**Crystals that contain silicon: band gaps**

For 14 crystals that contain silicon, the table gives the band gaps as calculated with HSEsol in VASP 6.6.1. The crystal structures had been relaxed with PBE beforehand. The mean atomic mass is not a calculated result. It follows from the formula. These results do not establish that each crystal can be made. Some of the structures exist only on paper.

| crystal | structure | band gap (eV) | mean atomic mass (u) |
|---|---|---|---|
| Si4Ge6SnPb | C2 | 0.299 | 72.8 |
| Mg2Si | antifluorite | 0.532 | 25.6 |
| SiGe9 | Imm2 | 0.546 | 68.2 |
| Si2Ge3Sn | Imm2 | 0.583 | 65.5 |
| SiGe3 | P-4m2 | 0.706 | 61.5 |
| ZnIn6SiN8 | P3m1 | 0.810 | 55.9 |
| SiGe | Imm2 | 1.086 | 50.4 |
| TiSi2SnO8 | Pmmm | 3.118 | 29.2 |
| BaTiSi3O9 | P-6c2 | 4.771 | 29.5 |
| TiSiO4 | C2 | 5.474 | 23.3 |
| Si3N4 | P6_3/m | 5.612 | 20.0 |
| Sr2TiSi2O8 | P4bm | 5.833 | 31.3 |
| ZrSiO4 | P2 | 6.456 | 30.6 |
| SiO2 | P6_222 | 7.184 | 20.0 |

A larger band gap generally goes with a lower mean atomic mass. An exception: SiGe, with a larger band gap than Mg2Si (1.086 eV against 0.532 eV), has a mean atomic mass of 50.4 u, which is higher than the 25.6 u of Mg2Si.

Highest value of band gap: SiO2, 7.184 eV. Lowest value: Si4Ge6SnPb, 0.299 eV. The 6 crystals that contain oxygen have a mean band gap of 5.473 eV. The others have a mean of 1.272 eV.